# Maximum zone-centre phonon frequency without LO shift, shear modulus and elastic constant C44 of crystals of space group R3m that contain selenium

For 9 crystals of space group R3m that contain selenium, the table gives maximum zone-centre phonon frequency without LO shift, shear modulus and elastic constant C44 as calculated with PBEsol in Quantum ESPRESSO.

```
crystal     max. phonon at Γ, no LO shift (cm⁻¹)  shear modulus (GPa)  C44 (GPa)
GeSe                                         126                   35       44.7
BeCdSeS                                      582                   27       24.0
AlHgAsSe                                     344                   25       23.0
NbCu3Te3Se                                   297                   24       23.8
MgZnSeS                                      350                   22       17.5
AlHgSbSe                                     342                   22       19.8
MgZnSe2                                      294                   20       15.9
MgCdSe2                                      277                   15       12.9
MgHgSe2                                      270                   14       12.1
```

With 35 GPa, GeSe has the highest shear modulus in the table, while MgHgSe2 has the lowest, 14 GPa. As a rule, a higher elastic constant C44 goes with a higher shear modulus in this table. NbCu3Te3Se runs against this: its elastic constant C44 is higher than that of AlHgAsSe (23.8 GPa against 23.0 GPa), yet its shear modulus, 24 GPa, is lower than the 25 GPa of AlHgAsSe.